# Films that contain potassium: electron affinity, minimum direct gap and ionisation energy

Below are electron affinity, minimum direct gap and ionisation energy for 15 films that contain potassium. All values come from HSE06@PBE calculations run in GPAW. Structure relaxation had been done beforehand with r2SCAN.

| crystal | crystal structure | film | electron affinity (eV) | minimum direct gap (eV) | ionisation energy (eV) |
|---|---|---|---|---|---|
| KMgBi(100) | P4/nmm | 4.9 Å | 2.1 | 1.2 | 3.323 |
| RbKS3(100) | Cmc2_1 | 14.7 Å | 2.9 | 2.4 | 5.282 |
| KNaTe(001) | Pnma | 4.6 Å | 1.2 | 2.5 | 3.669 |
| K4HfCS6(010) | Imm2 | 11.3 Å | 2.7 | 2.9 | 5.540 |
| KAuS(100) | Cmcm | 9.4 Å | 2.0 | 2.9 | 4.946 |
| K2S(111) | antifluorite | 12.7 Å | 1.0 | 3.1 | 3.946 |
| KLuS2(11-20) | R-3m | 8.0 Å | 1.8 | 3.7 | 5.432 |
| KYS2(11-20) | R-3m | 8.1 Å | 1.7 | 3.7 | 5.382 |
| KSeCN(010) | Pbcm | 6.7 Å | 1.7 | 4.7 | 6.353 |
| KIO3(11-20) | R3m | 6.2 Å | 2.4 | 4.8 | 7.133 |
| K5Br2Cl3(100) | C2/m | 19.9 Å | 2.2 | 5.1 | 7.308 |
| KCSN(010) | Pbcm | 16.4 Å | 1.3 | 5.3 | 6.630 |
| KBrO3(11-20) | R3m | 5.9 Å | 1.6 | 6.1 | 7.699 |
| KClO3(11-20) | R3m | 11.4 Å | 0.8 | 7.0 | 7.524 |
| K2NaAlF6(110) | Fm-3m | 5.7 Å | 1.7 | 7.4 | 9.141 |

K2NaAlF6(110) and KMgBi(100) mark the two ends of the range in ionisation energy, with 9.141 eV and 3.323 eV. Crystals with higher ionisation energies mostly have larger minimum direct gaps as well.

The trend does not always hold. RbKS3(100) has a higher ionisation energy than K2S(111) (5.282 eV against 3.946 eV), yet its minimum direct gap is smaller: 2.4 eV compared with 3.1 eV. The tendency likewise fails for K4HfCS6(010) and KYS2(11-20). With 5.540 eV against 5.382 eV, K4HfCS6(010) has the higher ionisation energy, while its minimum direct gap (2.9 eV) is smaller than that of KYS2(11-20) (3.7 eV). Averaged over the 3 crystals that contain oxygen, the ionisation energy is 7.452 eV. For the remaining crystals it is 5.579 eV.